Calculated Young's modulus, transverse speed of sound, Poisson's ratio and volume per atom of crystals that contain ruthenium

For 14 crystals that contain ruthenium, Young's modulus, transverse speed of sound, Poisson's ratio and volume per atom were computed. The method was PET-OMat-S, and the program was UPET. The table shows the results.

```
crystal       structure  Young's modulus (GPa)  transverse speed of sound (km/s)  Poisson's ratio  volume per atom (Å³)
Ni2CuRu           P-6m2                    209                               2.8           0.3201                11.953
Co3RhRu              Cm                    247                               3.2           0.1231                11.967
Ni2Ru2SiGe         P3m1                    159                               2.5           0.3769                12.503
Al2CoRu         Heusler                    270                               3.9           0.2563                12.646
Ni3IrRu4           Fmm2                    292                               3.0           0.3105                12.898
Al5Ni2PtRu2      P4/mmm                    211                               3.2           0.2983                13.237
Ni2Ru2Si3Ge          Pm                    211                               3.3           0.2982                13.334
CuRu3        Cu3Au type                    243                               2.8           0.3350                13.489
CoPt2RuSi4           Pm                    221                               2.9           0.3028                14.053
Ti2RhRu          P4/mmm                    168                               2.7           0.3526                14.767
TiTaRu2            P2/m                    128                               2.0           0.3959                15.865
Hf2NiRuSi2         R-3m                    119                               2.2           0.3531                17.418
YIn2Ru3          P6/mmm                    102                               2.1           0.3682                19.516
YRu3Pb2          P6/mmm                    118                               2.0           0.3403                20.711
```

The volume per atom is largest for YRu3Pb2 (20.711 Å³) and smallest for Ni2CuRu (11.953 Å³). A larger volume per atom mostly goes with a lower transverse speed of sound.

Compare Ni2Ru2Si3Ge and Ni2CuRu. For Ni2Ru2Si3Ge, the volume per atom is 13.334 Å³, for Ni2CuRu it is 11.953 Å³. So the volume per atom of Ni2Ru2Si3Ge is larger. But the transverse speed of sound of Ni2Ru2Si3Ge, 3.3 km/s, is higher than that of Ni2CuRu, 2.8 km/s. Compare Ni2Ru2SiGe and Al2CoRu. The volume per atom is 12.503 Å³ and 12.646 Å³, nearly equal. The transverse speed of sound is 2.5 km/s and 3.9 km/s, clearly different.